Properties of crystals that contain ruthenium: formation energy, elastic constant C12, maximum zone-centre phonon frequency without LO shift and elastic constant C44

For each of 13 crystals that contain ruthenium, the table records the formation energy, elastic constant C12, maximum zone-centre phonon frequency without LO shift and elastic constant C44 as calculated with MACE-MPA-0 in MACE.

| crystal | structure | formation energy (eV/atom) | C12 (GPa) | max. phonon at Γ, no LO shift (cm⁻¹) | C44 (GPa) |
|---|---|---|---|---|---|
| RuPbSO2 | P4/mmm | −0.59 | 183 | 446.1 | 14.85 |
| RuSi2 | fluorite | −0.26 | 172 | 265.3 | 18.74 |
| CaRu2AsP | I4mm | −0.80 | 69 | 308.8 | 28.97 |
| BaCuRuAs2 | I-4m2 | −0.50 | 33 | 188.8 | 35.63 |
| V7Ru | I4/mmm | −0.18 | 198 | 279.1 | 53.11 |
| Ti7Al4Ru3 | P4mm | −0.50 | 78 | 318.6 | 78.93 |
| TaAgRu2 | Heusler | 0.12 | 192 | 185.2 | 84.21 |
| Ni2RuSn | Heusler | 0.09 | 197 | 182.3 | 84.45 |
| Al2CuRu | P4mm | −0.50 | 101 | 348.3 | 86.44 |
| RuWSi | half-Heusler | −0.12 | 226 | 266.2 | 90.57 |
| IrRuO4 | P-42_1m | −1.06 | 220 | 625.7 | 96.07 |
| Co3RuSi3Ge | R3 | −0.51 | 131 | 393.2 | 113.39 |
| Ru6Si2Ge | P-62m | −0.16 | 212 | 416.6 | 122.66 |

The maximum zone-centre phonon frequency without LO shift and the formation energy broadly move in opposite directions: where the former is higher, the latter is usually lower. One exception is Ru6Si2Ge: its maximum zone-centre phonon frequency without LO shift of 416.6 cm⁻¹ is higher than the 308.8 cm⁻¹ of CaRu2AsP, but its formation energy, −0.16 eV/atom, is higher than that of CaRu2AsP, −0.80 eV/atom. V7Ru and BaCuRuAs2 also depart from the tendency: V7Ru has the higher maximum zone-centre phonon frequency without LO shift (279.1 cm⁻¹ against 188.8 cm⁻¹), yet its formation energy of −0.18 eV/atom is higher than the −0.50 eV/atom of BaCuRuAs2.